The table lists density of states near the Fermi level and distance to the site's neighbours for 10 point defects in crystals that contain cobalt. All values were calculated with PBEsol in VASP.

\begin{tabular}{lrrrr}
\hline
crystal & crystal structure & defect & DOS within 0.4 eV of the Fermi level (states/eV per atom) & mean distance to neighbours (Å) \\
\hline
Co3NiSi8 & Cmmm & Au-doped, cell of 24 atoms & 0.21 & 2.49 \\
Al3Co & Cu3Au type & Si-doped, cell of 32 atoms & 0.42 & 2.63 \\
Co2Pd & I4/mmm & 20\% Cu & 0.99 & 2.58 \\
CaAl9CoAu & P-6m2 & Ga-doped, cell of 24 atoms & 0.35 & 2.80 \\
TiCo2 & cubic Laves & 12.5\% Sc & 1.36 & 2.79 \\
Fe2CoNi & Pmm2 & Al-doped, cell of 24 atoms & 1.10 & 2.51 \\
Fe3CoNi2 & P4/mmm & 12.5\% Zn & 1.04 & 2.51 \\
Nb2CrCo3 & P6\_3/mmc & 25\% Zn & 1.22 & 2.40 \\
HfCo & CsCl type & Sc-doped, cell of 32 atoms & 0.96 & 2.73 \\
Fe3Co4Ni5 & Pmm2 & 12.5\% Au & 0.86 & 2.55 \\
\hline
\end{tabular}

In this table, distance to the site's neighbours and density of states near the Fermi level show no clear relation. Ga-doped CaAl9CoAu has the largest distance to the site's neighbours, at 2.80 Å. Nb2CrCo3 with 25% Zn has the smallest, at 2.40 Å.